# Calculated elastic constant C13, estimated Vickers hardness and isotopically pure lattice thermal conductivity at 300 K of crystals that contain indium

Here the calculated elastic constant C13, estimated Vickers hardness and isotopically pure lattice thermal conductivity at 300 K are shown for 10 crystals that contain indium. The values come from PET-OMat-S+D3(BJ) calculations carried out in UPET.

| crystal | structure | C13 (GPa) | estimated Vickers hardness (GPa) | lattice thermal conductivity at 300 K, single isotopes (W/(m K)) |
|---|---|---|---|---|
| AlGaIn2P4 | P-4m2 | 58 | 5.55 | 35.51 |
| GaInBP3 | P3m1 | 56 | 4.38 | 9.05 |
| AlInAs2 | P-4m2 | 50 | 4.65 | 20.41 |
| AlGaIn2As4 | P-4m2 | 48 | 4.50 | 15.69 |
| Ga4In3P7 | R3m | 40 | 5.70 | 29.15 |
| AlGaIn2Sb4 | P-4m2 | 36 | 3.21 | 9.49 |
| Ga5InAs6 | P3m1 | 30 | 5.17 | 13.71 |
| In7Sb3As4 | R3m | 28 | 2.92 | 5.33 |
| Ga4In2Sb3As3 | P3m1 | 28 | 4.23 | 11.53 |
| Ga4In3Sb7 | R3m | 25 | 3.17 | 6.52 |

Across most of the table, the crystals with a higher estimated Vickers hardness are also the ones with a higher isotopically pure lattice thermal conductivity at 300 K. AlGaIn2Sb4 and GaInBP3 are one counterexample. The estimated Vickers hardness of GaInBP3 (4.38 GPa) is higher than that of AlGaIn2Sb4 (3.21 GPa), but the isotopically pure lattice thermal conductivity at 300 K of GaInBP3 (9.05 W/(m K)) is lower than that of AlGaIn2Sb4 (9.49 W/(m K)). The isotopically pure lattice thermal conductivity at 300 K ranges from 5.33 W/(m K) for In7Sb3As4 to 35.51 W/(m K) for AlGaIn2P4. Not every crystal considered here is necessarily one that can be made, and calculations like these do not settle the question. Some exist only on paper.